Volume per atom, effective electron mass and density for a set of crystals that contain calcium

The volume per atom, effective electron mass and density given here for 8 crystals that contain calcium are calculated values (LDA, SIESTA 5.4.2).

```
crystal            structure  volume per atom (Å³)  electron mass (mₑ)  density (g/cm³)
SrCaO2                  Pnma                14.973               0.827            4.428
Ba3CaTa2O9             P-3m1                14.075               0.583            7.534
CaF2                fluorite                12.664               0.541            3.412
Na2CaH2Cl2            P4/mmm                21.270               0.541            1.773
BaCaScTaO6             F-43m                12.915               0.513            6.420
CaLiH3      cubic perovskite                 8.803               0.451            1.888
NaCaP                  P-62m                21.338               0.288            2.439
CaSnO2                  Pmma                14.673               0.219            5.398
```

Within this table, the density cannot be inferred from the effective electron mass. The two show no clear trend. The largest effective electron mass in the table is found for SrCaO2, with 0.827 mₑ. The smallest effective electron mass is that of CaSnO2, with 0.219 mₑ.